### Crystals that contain aluminium: density and mean nearest-neighbour distance

I computed density and mean nearest-neighbour distance for 16 crystals that contain aluminium with SevenNet-0, using SevenNet. The results are in the table. The mean atomic mass is not computed. I derived it from the formula.

```
crystal	structure	density (g/cm³)	mean nearest-neighbour distance (Å)	mean atomic mass (u)
TiNbAlC	P6_3mc	5.2	2.323	44.9
Sc2Al2GaN5	Imm2	3.8	1.958	28.4
LaSc5Al2O12	Cm	4.2	1.933	30.5
NdAl3NiPd	P6_3/mmc	6.2	2.683	65.0
EuAl2Ga2	I4/mmm	5.6	2.713	69.1
AlGa3In4N8	Pm	6.1	2.014	50.5
Al2GaAsP2	Imm2	3.3	2.398	43.4
AlGa3As3N	Pm	4.9	2.217	59.4
MnAl3	Cu3Au type	4.0	2.714	34.0
TiAl	Pnma	3.8	2.713	37.4
Al4CuRu	P4/nmm	4.5	2.507	45.4
Al2Ru5	R-3m	9.6	2.579	79.9
Al3BN4	P3m1	3.2	1.770	18.5
TaAlPb2O6	Fm-3m	9.6	2.126	71.8
Al3Ga2Sb5	R3m	4.6	2.694	82.9
Al4Ga2As4PN	C222	4.0	2.256	49.3
```

A higher mean atomic mass tends to go with a higher density, though not in every case. Compare Al3Ga2Sb5 and NdAl3NiPd. The mean atomic mass of Al3Ga2Sb5 is higher (82.9 u against 65.0 u), but its density, 4.6 g/cm³, is lower than that of NdAl3NiPd, 6.2 g/cm³. I note that Al3Ga2Sb5 has the heavier atoms and still the lower density. The reason is the space per atom, 30.193 Å³ for Al3Ga2Sb5 compared with 17.533 Å³ for NdAl3NiPd.